### Results for crystals that contain oxygen: effective electron mass and band gap

We calculated the effective electron mass and band gap of 7 crystals that contain oxygen with rev-vdW-DF2 in VASP 6.6.1 and give the results in the table. All structures used here come from an earlier relaxation with PBEsol. The mean atomic mass is read off the formula, so it does not depend on the calculations.

```
crystal,structure,mean atomic mass (u),electron mass (mₑ),band gap (eV)
Sr2ZrSnO6,I4/m,48,0.519,4.2
Ba2LaSbO6,C2/m,63,0.595,4.0
ZrO2,P2_1/c,41,1.458,3.6
Sr2HfTiO6,Pmm2,50,1.948,2.5
ScInO3,P6_3/mmc,42,0.300,2.4
Ag2H6SeSO10,P1,25,0.591,1.6
KAsO2,R-3m,37,0.376,0.6
```

No crystal here has a band gap above that of Sr2ZrSnO6, which is 4.2 eV, and none has one below that of KAsO2, which is 0.6 eV. The band gap and the mean atomic mass tend to go together. A larger band gap usually comes with a higher mean atomic mass. Sr2ZrSnO6 and Ba2LaSbO6 go the other way. Although the band gap of Sr2ZrSnO6 is larger (4.2 eV versus 4.0 eV), its mean atomic mass of 48 u is lower than the 63 u found for Ba2LaSbO6.

These calculations say nothing about whether each crystal can be made, and some of them exist only on paper.